This file covers 9 point defects in crystals that contain oxygen. Their maximum atomic spin moment, change in volume per atom and distance to the site's neighbours are results of calculations with rVV10 in the unnamed code, not measured values.

```
crystal   crystal structure                      defect  max. spin moment of an atom (μB)  change in volume (%)  mean distance to neighbours (Å)
CrO3                   Ama2                     16.7% N                             0.433                -1.008                           1.6308
CuSiO3                 Pmma                    8.33% Al                             0.650                -0.314                           1.7829
MoO3                   Pnma                    12.5% Fe                             1.152                -1.724                           1.7851
WMo3O12                  Pm                     8.33% N                             0.552                 0.813                           1.8454
WMoO6                    Pm  Ta-doped, cell of 32 atoms                             0.499                 0.666                           1.9622
SnPb3O4                I4mm  Cu-doped, cell of 32 atoms                             0.540                -0.837                           1.9728
MnFeH4O4               P2/m  Ga-doped, cell of 40 atoms                             4.158                -1.050                           2.0372
HgO                    Pnma  Au-doped, cell of 32 atoms                             0.321                -1.189                           2.0714
SrBi2O4                C2/m   P-doped, cell of 28 atoms                             0.510                 9.229                           2.5572
```

Of the crystals listed, P-doped SrBi2O4 has the largest distance to the site's neighbours (2.5572 Å) and CrO3 with 16.7% N the smallest (1.6308 Å). Within the present data, the change in volume per atom gives little indication of the distance to the site's neighbours.